Each of the 10 crystals of space group Fd-3m below appears with its mean nearest-neighbour distance and density. The values come from calculations with LDA in VASP. Calculations with LDA usually yield slightly too small volumes and, as a result, slightly too high densities.

| crystal | mean nearest-neighbour distance (Å) | density (g/cm³) |
|---|---|---|
| Ru2Bi2O7 | 2.0312 | 9.23 |
| RbW2O6 | 2.0633 | 6.76 |
| CsW2O6 | 2.0661 | 7.30 |
| Sn3N4 | 2.1075 | 7.55 |
| Co | 2.3609 | 9.33 |
| HfTe2 | 2.8454 | 8.36 |
| CsSbP2 | 3.0065 | 2.91 |
| NaSbP2 | 3.0070 | 1.90 |
| RbSbP2 | 3.0093 | 2.47 |
| KSbP2 | 3.0100 | 2.04 |

A higher density usually goes with a smaller mean nearest-neighbour distance, although the trend is not strict. One exception involves Co and RbW2O6. Although Co has the higher density, with 9.33 g/cm³ against 6.76 g/cm³, its mean nearest-neighbour distance of 2.3609 Å is larger than that of RbW2O6, 2.0633 Å.